Here are 6 crystals of space group C222 that contain arsenic, each with its density, lattice parameter c, volume per atom and formation energy as calculated with SevenNet-l3i5 in SevenNet.

```
crystal      density (g/cm³)  c (Å)  volume per atom (Å³)  formation energy (eV/atom)
Sr2Ni3CuAs4              6.4  5.876                18.430                       −0.64
Sr2NiCu3As4              6.3  5.935                19.113                       −0.55
Al3SbAs2                 3.7  5.945                26.111                       −0.36
Al5InSb2As4              4.1  5.984                26.945                       −0.33
AlIn5Sb2As4              5.2  6.233                30.684                       −0.23
In3Sb2As                 5.4  6.511                34.190                       −0.15
```

By lattice parameter c, In3Sb2As comes out on top with 6.511 Å and Sr2Ni3CuAs4 at the bottom with 5.876 Å. The order by volume per atom and the order by lattice parameter c are identical, with no exceptions. Averaged over the 3 crystals that contain indium, the lattice parameter c is 6.243 Å. For the others it is 5.919 Å.